I ran AM05 calculations in SIESTA 5.4.2 for 11 crystals that contain gallium, and the table gives the resulting minimum direct gap, elastic constant C33 and Young's modulus.

```
crystal     structure  minimum direct gap (eV)  C33 (GPa)  Young's modulus (GPa)
Ga2CdS4           I-4                     2.30         54                   55.8
GaCuO2           R-3m                     1.58        504                  159.7
GaBN2           P-4m2                     3.59        498                  440.4
Rb2GaInSe4      I-42m                     1.95         74                   30.2
AlGaInAs3        P3m1                     0.26        130                   90.5
Mg2GaAgTe4      I-42m                     1.22         50                   35.7
Ga2SbP          P-4m2                     0.17        101                   96.5
AlGaSbAs         P3m1                     0.37        127                   88.4
GaAlAs2         P-4m2                     1.13        108                  105.1
AlGaIn2As4      P-42m                     0.25         91                   84.6
Ga2CdO4           I-4                     1.77         63                   65.9
```

The elastic constant C33 and the Young's modulus broadly rise together. Crystals with a higher elastic constant C33 mostly also have a higher Young's modulus. An exception is Rb2GaInSe4: its elastic constant C33 (74 GPa) is higher than that of Ga2CdS4 (54 GPa), yet its Young's modulus (30.2 GPa) is lower than that of Ga2CdS4 (55.8 GPa). The Young's modulus ranges from 30.2 GPa for Rb2GaInSe4 to 440.4 GPa for GaBN2. For GaCuO2 the elastic constant C33 is 504 GPa, and for GaBN2 it is 498 GPa, so the two are close. Their Young's moduli, however, are 159.7 GPa and 440.4 GPa.